The table below lists electron affinity, band gap and ionisation energy for 17 films with (001) faces that contain oxygen, calculated with HSE06@PBE in GPAW. Before the calculations, each structure was relaxed with r2SCAN.

| crystal | crystal structure | film | electron affinity (eV) | band gap (eV) | ionisation energy (eV) |
|---|---|---|---|---|---|
| TaInO4(001) | P2/c | 10.3 Å | 3.52 | 4.466 | 8.0 |
| ZnWO4(001) | P2/c | 12.3 Å | 4.38 | 4.582 | 9.0 |
| Y2HfO5(001) | Cmcm | 16.1 Å | 1.08 | 4.523 | 5.6 |
| HfO2(001) | P2_1/c | 10.5 Å | 2.38 | 6.052 | 8.4 |
| CaMoO4(001) | I4_1/a | 8.5 Å | 3.34 | 5.242 | 8.6 |
| Al2Ge2O7(001) | C2/c | 9.1 Å | 3.86 | 5.395 | 9.3 |
| MgHf2O5(001) | Cmcm | 15.5 Å | 1.46 | 5.201 | 6.7 |
| MgZnO2(001) | – | 8 Å, Zn at the surface | 3.15 | 3.132 | 6.3 |
| GeO2(001) | rutile | 7.2 Å | 6.01 | 2.322 | 8.3 |
| SrZrO3(001) | Pnma | 8.6 Å | 1.73 | 5.236 | 7.0 |
| AgReO4(001) | I4_1/a | 5.7 Å | 4.67 | 3.731 | 8.4 |
| CsReO4(001) | I4_1/amd | 14.7 Å | 2.65 | 5.860 | 8.5 |
| GeSnO4(001) | I4_1/a | 8.0 Å | 6.22 | 2.987 | 9.2 |
| BiPO4(001) | Cmcm | 3.6 Å | 3.58 | 4.600 | 8.2 |
| In2O3(001) | C2/m | 19.8 Å | 5.48 | 2.302 | 7.8 |
| BaO(001) | rock salt | 13.7 Å | 0.92 | 3.345 | 4.3 |
| ZrHfO4(001) | P-42_1m | 12.9 Å | 1.41 | 5.522 | 6.9 |

Electron affinity is largest for GeSnO4(001) (6.22 eV) and smallest for BaO(001) (0.92 eV). Crystals with a larger electron affinity mostly have a higher ionisation energy as well. In2O3(001) and CaMoO4(001) run against this tendency. In2O3(001) has the larger electron affinity, 5.48 eV against 3.34 eV, yet its ionisation energy is lower: 7.8 eV against 8.6 eV. The 3 entries that contain germanium have an average electron affinity of 5.36 eV, compared with 2.84 eV for all other entries.